### Calculated values of elastic constant C12 and density of states near the Fermi level across crystals of space group I4/mmm

Using VASP at the r2SCAN level, we calculated the elastic constant C12 and density of states near the Fermi level of 14 crystals of space group I4/mmm. The results are tabulated below.

| crystal | C12 (GPa) | DOS within 0.2 eV of the Fermi level (states/eV per atom) |
|---|---|---|
| SrSi2 | 15 | 0.370 |
| Si | 59 | 0.371 |
| Sc2Al4FeGe2 | 60 | 0.411 |
| NbAl5Ni2 | 70 | 0.263 |
| TaAl3 | 103 | 0.134 |
| Al4Co2RhRu | 106 | 0.243 |
| V2In | 114 | 0.636 |
| Cr2Al | 123 | 0.771 |
| ZrCo2Si2 | 129 | 0.440 |
| V2Sn | 135 | 0.639 |
| ThOs2Ge2 | 141 | 0.484 |
| V2Al | 143 | 0.838 |
| ThRu2Ge2 | 145 | 0.437 |
| V2Ga | 159 | 0.847 |

The highest elastic constant C12 in the table belongs to V2Ga, at 159 GPa, and the lowest to SrSi2, at 15 GPa. Sorting the table by elastic constant C12 shows the density of states near the Fermi level generally increasing as well, with some exceptions. For ThRu2Ge2 and Cr2Al the pattern is reversed: ThRu2Ge2 has the higher elastic constant C12 (145 GPa vs 123 GPa) but the lower density of states near the Fermi level (0.437 states/eV per atom vs 0.771 states/eV per atom). The comparison of TaAl3 with SrSi2 also runs counter to the trend. With 103 GPa, TaAl3 has the higher elastic constant C12 (the value for SrSi2 is 15 GPa), but its density of states near the Fermi level of 0.134 states/eV per atom is lower than the 0.370 states/eV per atom obtained for SrSi2. Along V2Al 143 GPa, V2Ga 159 GPa, V2In 114 GPa, in which a single element is replaced by the next one down its group, the elastic constant C12 rises at some steps and falls at others. For ThOs2Ge2, the elastic constant C12 is 141 GPa and the density of states near the Fermi level 0.484 states/eV per atom. For V2Al, the figures are 143 GPa and 0.838 states/eV per atom, so a similar elastic constant C12 comes with a clearly different density of states near the Fermi level.